### Crystals that contain vanadium: calculated volume per atom and density

Using SIESTA with vdW-DF-cx, volume per atom and density were calculated for 18 crystals that contain vanadium. The table gives the results. The column for mean atomic mass is taken from the formula of each crystal.

| crystal | volume per atom (Å³) | density (g/cm³) | mean atomic mass (u) |
|---|---|---|---|
| TaVS5 (Amm2) | 23.09 | 4.029 | 56.03 |
| VPtTe2S2 (P2/m) | 21.82 | 7.172 | 94.22 |
| VPtSe4 (P2/m) | 20.95 | 7.423 | 93.65 |
| Na2V3TeS6 (P-62m) | 18.74 | 3.830 | 43.23 |
| HfVW2S8 (Pmm2) | 18.29 | 6.458 | 71.13 |
| NbVW2S8 (Pmm2) | 17.78 | 5.977 | 64.00 |
| VW2MoS8 (Pmm2) | 17.38 | 6.138 | 64.25 |
| VWMoS6 (Cm) | 17.13 | 5.633 | 58.12 |
| Ta2VP3 (P-6) | 16.86 | 8.302 | 84.29 |
| TaVW2 (P4/mmm) | 15.57 | 15.986 | 149.89 |
| HfTiV2Si4 (R3m) | 14.98 | 6.103 | 55.07 |
| VP2 (P6/mmm) | 13.03 | 4.794 | 37.63 |
| TaVO5 (P2/m) | 12.53 | 5.905 | 44.56 |
| V2C (CdI2 type) | 10.68 | 5.901 | 37.96 |
| Zr2HfV2N5 (R-3m) | 10.54 | 8.393 | 53.29 |
| ZrTi2VC4 (Pmmm) | 10.45 | 5.682 | 35.74 |
| TaV5N6 (P-6m2) | 8.92 | 8.061 | 43.31 |
| VB2 (P6/mmm) | 7.81 | 5.142 | 24.19 |

Broadly, where the mean atomic mass is higher, the volume per atom is larger too. Compare TaVW2 with TaVS5. The mean atomic mass of TaVW2 is 149.89 u, that of TaVS5 56.03 u, and yet the volume per atom of TaVW2 (15.57 Å³) is smaller than that of TaVS5 (23.09 Å³). Between VB2 (7.81 Å³) and TaVS5 (23.09 Å³) lies the whole spread of volume per atom in this table. For TaVS5 the mean atomic mass is 56.03 u and for HfTiV2Si4 it is 55.07 u, nearly equal. The volume per atom, however, is 23.09 Å³ for TaVS5 and 14.98 Å³ for HfTiV2Si4.